## Table of bulk modulus, density, Young's modulus and mean nearest-neighbour distance for crystals that contain zinc

The table lists the bulk modulus, density, Young's modulus and mean nearest-neighbour distance of 9 crystals that contain zinc, calculated with PET-OMat-S in UPET.

<table>
<tr><th>crystal</th><th>bulk modulus (GPa)</th><th>density (g/cm³)</th><th>Young's modulus (GPa)</th><th>mean nearest-neighbour distance (Å)</th></tr>
<tr><td>Zr2ZnAl2Ni (C2/m)</td><td>113.04</td><td>5.88</td><td>141.81</td><td>2.58</td></tr>
<tr><td>Zn2SiGeP4 (I-4)</td><td>77.94</td><td>3.71</td><td>130.91</td><td>2.31</td></tr>
<tr><td>Zn2Fe3RuGe2 (I4mm)</td><td>127.46</td><td>8.88</td><td>118.91</td><td>2.49</td></tr>
<tr><td>Mn2ZnCd (P4/mmm)</td><td>78.88</td><td>7.71</td><td>108.64</td><td>2.71</td></tr>
<tr><td>MgZn2Cd2CoO6 (Cm)</td><td>110.13</td><td>5.38</td><td>83.78</td><td>2.03</td></tr>
<tr><td>Zn2CdHgS4 (P1)</td><td>58.68</td><td>5.12</td><td>62.55</td><td>2.41</td></tr>
<tr><td>ZnCd2Hg2S5 (Imm2)</td><td>54.34</td><td>5.62</td><td>50.27</td><td>2.52</td></tr>
<tr><td>YZnSn (Imma)</td><td>60.00</td><td>6.65</td><td>47.54</td><td>2.96</td></tr>
<tr><td>K4MnZnTe4 (I222)</td><td>16.51</td><td>3.52</td><td>20.21</td><td>3.07</td></tr>
</table>

The highest Young's modulus in the table belongs to Zr2ZnAl2Ni (141.81 GPa), the lowest Young's modulus to K4MnZnTe4 (20.21 GPa). In most cases, the higher the Young's modulus, the higher the bulk modulus. The trend does not hold for Zn2SiGeP4 and MgZn2Cd2CoO6, among others: Zn2SiGeP4 has the higher Young's modulus of the two (130.91 GPa against 83.78 GPa) but a lower bulk modulus (77.94 GPa against 110.13 GPa).